Below are minimum direct gap, electron affinity and ionisation energy for 10 films with (11-20) faces that contain nitrogen, as obtained from calculations with HSE06 in VASP. Structures used here come from an earlier relaxation with PBE.

```
crystal,crystal structure,film,minimum direct gap (eV),electron affinity (eV),ionisation energy (eV)
InBPN(11-20),R3m,6.8 Å,1.27,4.093,5.3
ZnGeN2(11-20),R3m,8.1 Å,1.29,4.912,6.2
Sc3Al2InN6(11-20),–,"9 Å, In at the surface",1.54,2.889,4.3
Al2PN(11-20),P3m1,10.5 Å,1.81,3.690,5.5
MgGeN2(11-20),P3m1,8.1 Å,1.91,3.828,5.7
In2PN(11-20),P3m1,3.9 Å,2.54,3.500,5.9
TiHgN2(11-20),P3m1,3.4 Å,2.81,2.403,5.1
AlGa2N3(11-20),P3m1,9.5 Å,3.03,3.519,6.5
ScGaN2(11-20),P3m1,6.8 Å,3.03,2.132,5.1
AlN(11-20),wurtzite,11.0 Å,4.18,2.460,6.6
```

Crystals with a larger minimum direct gap tend to have a smaller electron affinity. Compared with Sc3Al2InN6(11-20), MgGeN2(11-20) has a larger minimum direct gap (1.91 eV against 1.54 eV) but a larger electron affinity (3.828 eV against 2.889 eV), contrary to the tendency. The minimum direct gap ranges from 1.27 eV for InBPN(11-20) to 4.18 eV for AlN(11-20).